r2SCAN calculations in VASP gave the Fermi velocity and density of states near the Fermi level listed here for 6 crystals of space group I4/mmm. Relaxation of the structures had been done with PBEsol, ahead of the calculations listed here. Mean atomic masses were taken from the formulas and were not a result of the calculations.

```
crystal  mean Fermi velocity (×10⁵ m/s)  mean atomic mass (u)  DOS within 0.2 eV of the Fermi level (states/eV per atom)
NbPd3                               4.8                103.04                                                       0.44
ScAg2                               5.6                 86.90                                                       0.36
ScCu2                               5.4                 57.35                                                       0.35
ScAu2                               6.1                146.30                                                       0.33
CdHg3                              11.4                178.54                                                       0.32
LuAu2                               7.4                189.64                                                       0.30
```

In most pairs of crystals, the one with the higher density of states near the Fermi level had the lower Fermi velocity. The comparison of ScAg2 with ScCu2 ran the other way. With 0.36 states/eV per atom against 0.35 states/eV per atom, ScAg2 had the higher density of states near the Fermi level, yet its Fermi velocity of 5.6 ×10⁵ m/s was higher than the 5.4 ×10⁵ m/s of ScCu2. Of the crystals listed, NbPd3 had the highest density of states near the Fermi level, 0.44 states/eV per atom, and LuAu2 the lowest density of states near the Fermi level, 0.30 states/eV per atom.